Calculated lattice parameter a and formation energy of crystals of space group I-4m2 that contain selenium

Using LDA as implemented in Quantum ESPRESSO, the lattice parameter a and formation energy were calculated for 7 crystals of space group I-4m2 that contain selenium. The results are shown below. No calculation is needed for the mean atomic mass, which is determined by the formula alone.

```
crystal,mean atomic mass (u),a (Å),formation energy (eV/atom)
GeSb2Se4,90.3,5.6067,-0.16
Cd4PbSeS4,86.4,4.1648,-0.56
Cd4SnSeS4,77.6,4.1469,-0.52
Cd4HgSeS4,85.7,4.1163,-0.56
MgCd4SeS4,68.1,4.0904,-0.81
CaMoSe2Cl,65.9,3.8700,-0.94
Sc2SeS2,46.6,3.7747,-1.71
```

- Crystals with a larger lattice parameter a mostly have a higher formation energy as well.
- Check Cd4PbSeS4 and Cd4SnSeS4 for yourself. Cd4PbSeS4 has the larger lattice parameter a (4.1648 Å, against 4.1469 Å for Cd4SnSeS4), yet its formation energy (-0.56 eV/atom) is lower than that of Cd4SnSeS4 (-0.52 eV/atom).
- In this set, no crystal has a formation energy above that of GeSb2Se4 (-0.16 eV/atom), and none has one below that of Sc2SeS2 (-1.71 eV/atom).